## Work function and density of states near the Fermi level for a set of films with (11-20) faces that contain scandium

The values in the table below are the work function and density of states near the Fermi level of 7 films with (11-20) faces that contain scandium, calculated with PBE using SIESTA 5.4.2. Before these calculations, the structures were relaxed with PBEsol.

| crystal | crystal structure | film | work function (eV) | DOS within 0.2 eV of the Fermi level (states/eV per atom) |
|---|---|---|---|---|
| YSc(11-20) | WC type | 10.3 Å | 2.218 | 1.980 |
| Sc2V(11-20) | P-6m2 | 4.7 Å | 2.765 | 1.465 |
| Ca2MgScSi2(11-20) | – | 9 Å, Sc at the surface | 2.776 | 0.936 |
| Sc4CdPb(11-20) | P-6m2 | 7.5 Å | 3.125 | 1.591 |
| Y2Sc2Si3(11-20) | P-6m2 | 11.8 Å | 3.295 | 0.663 |
| Sc3Zr2B10(11-20) | – | 8 Å, Zr at the surface | 3.555 | 0.458 |
| ScP(11-20) | P6_3/mmc | 7.4 Å | 3.917 | 0.099 |

No crystal in the table has a density of states near the Fermi level above that of YSc(11-20), which is 1.980 states/eV per atom, or below that of ScP(11-20), which is 0.099 states/eV per atom. The work function tends to move opposite to the density of states near the Fermi level, in the sense that crystals whose density of states near the Fermi level is higher mostly have a smaller work function. An example that does not follow the pattern is Sc4CdPb(11-20), whose density of states near the Fermi level of 1.591 states/eV per atom exceeds the 1.465 states/eV per atom of Sc2V(11-20), while the work function of Sc4CdPb(11-20) (3.125 eV) is larger than that of Sc2V(11-20) (2.765 eV).